### How crystals of three elements compare in maximum zone-centre phonon frequency without LO shift and mean nearest-neighbour distance

None of the numbers below were measured. The maximum zone-centre phonon frequency without LO shift and mean nearest-neighbour distance of these 19 crystals of three elements were calculated with PET-MAD-S 1.6 in UPET.

```
crystal    structure  max. phonon at Γ, no LO shift (cm⁻¹)  mean nearest-neighbour distance (Å)
Cs5RbBr6        P2/m                                 97.55                               3.6931
Rb4PF          P-6m2                                191.15                               3.3105
GeBi2Te4       I-4m2                                111.00                               3.0466
Ta2GaMo      Heusler                                202.70                               2.7640
ZnAu5Pt6       P-6m2                                237.57                               2.7573
Li2CuSb      Heusler                                352.95                               2.7342
NbW2Mo2         Fmmm                                204.32                               2.7321
AgIrTe4       P2_1/c                                161.27                               2.7266
Ga6Bi5Sb          Cm                                201.34                               2.7245
TaWSi4          Cmmm                                389.10                               2.6301
Si3Ge5Pb2        R3m                                393.06                               2.4859
Pt3IrSi4          Pm                                405.06                               2.4156
Al3AsP2         Pmm2                                460.41                               2.3878
NbMo3N4        P-6m2                                620.84                               2.1755
Ti6NbN7         R-3m                                565.22                               2.1229
TiSnC2         P-4m2                                617.99                               2.0939
ScAl3N4         Pmm2                                768.29                               1.9189
Ta3VO10           Cm                               1060.19                               1.8438
LiBC5           Amm2                               1323.55                               1.5663
```

- Crystals with a larger mean nearest-neighbour distance tend to have a lower maximum zone-centre phonon frequency without LO shift, though not in every case.
- The trend does not hold for Ta2GaMo and AgIrTe4. With 2.7640 Å against 2.7266 Å, Ta2GaMo is the one whose mean nearest-neighbour distance is larger, but its maximum zone-centre phonon frequency without LO shift is higher (202.70 cm⁻¹ against 161.27 cm⁻¹).
- A further case involves ZnAu5Pt6 and Ga6Bi5Sb: although ZnAu5Pt6 has the larger mean nearest-neighbour distance, 2.7573 Å to the 2.7245 Å of Ga6Bi5Sb, the maximum zone-centre phonon frequency without LO shift of ZnAu5Pt6 is higher, 237.57 cm⁻¹ against 201.34 cm⁻¹.
- Of all the crystals here, Cs5RbBr6 has the largest mean nearest-neighbour distance (3.6931 Å) and LiBC5 the smallest (1.5663 Å).